**Substitution energy and change in volume per atom for a set of gallium-doped crystals**

PET-OMAD-S calculations performed in UPET 0.3.1 provide the substitution energy and change in volume per atom of the 10 gallium-doped crystals collected here.

| crystal | crystal structure | defect | substitution energy (eV) | change in volume (%) |
|---|---|---|---|---|
| Pd | fcc | Ga-doped, cell of 27 atoms | −2.1 | −0.264 |
| Pt | fcc | Ga-doped, cell of 27 atoms | −1.8 | −0.312 |
| MgHgS2 | R3m | Ga-doped, +1.5% biaxial strain in the (0001) plane, cell of 28 atoms | −0.8 | −0.650 |
| LaSi2 | I4_1/amd | Ga-doped, cell of 30 atoms | −0.3 | 0.330 |
| Ti2SiGe | P2/m | Ga-doped, +1.5% biaxial strain in the (001) plane, cell of 24 atoms | 0.0 | −0.178 |
| Ti2CuS4 | spinel | Ga-doped, cell of 28 atoms | 0.1 | 1.249 |
| Si | diamond | Ga-doped, cell of 32 atoms | 0.3 | 0.504 |
| V6OsGe | Pm-3 | Ga-doped, cell of 32 atoms | 0.6 | 0.119 |
| AlRh3 | P6_3/mmc | Ga-doped, cell of 24 atoms | 0.7 | 0.149 |
| ReB2 | P6_3/mmc | Ga-doped, cell of 24 atoms | 3.4 | 4.513 |

Change in volume per atom and substitution energy are positively correlated in this set: crystals whose change in volume per atom is larger mostly have a higher substitution energy. The trend does not hold for Ga-doped Ti2CuS4 and Ga-doped AlRh3. Although the change in volume per atom of Ga-doped Ti2CuS4, 1.249 %, is larger than that of Ga-doped AlRh3, 0.149 %, the substitution energy of Ga-doped Ti2CuS4 (0.1 eV) is lower than that of Ga-doped AlRh3 (0.7 eV). With 3.4 eV, Ga-doped ReB2 has the highest substitution energy of all entries, whereas the substitution energy of Ga-doped Pd, −2.1 eV, is the lowest. The pure elements serve as the reference for the exchanged atoms, and all defects are neutral.